**Band gap and formation energy of crystals of space group Cm**

For 10 crystals of space group Cm, band gap and formation energy as calculated with PBE using CP2K 2026.2.

| crystal | band gap (eV) | formation energy (eV/atom) |
|---|---|---|
| Pb2TeSe | 0.2 | −0.484 |
| Y2GaN3 | 1.6 | −1.117 |
| SiSn7 | 0.0 | 0.085 |
| ScTa2NbRe2 | 0.0 | −0.164 |
| SiGe3Pb2 | 0.0 | 0.205 |
| TaAgW3 | 0.0 | 0.316 |
| In4As2PN | 0.0 | −0.067 |
| Pt3Ir5Si8 | 0.0 | −0.707 |
| Ta4AsP3 | 0.0 | −0.861 |
| Ca4TeSe3 | 2.5 | −1.690 |

- Where band gap is larger, formation energy is mostly lower.
- For Pb2TeSe the band gap is larger than for Ta4AsP3 (0.2 eV, 0.0 eV), but the formation energy is higher (−0.484 eV/atom, −0.861 eV/atom).
- The highest formation energy belongs to TaAgW3 at 0.316 eV/atom, the lowest formation energy to Ca4TeSe3 at −1.690 eV/atom.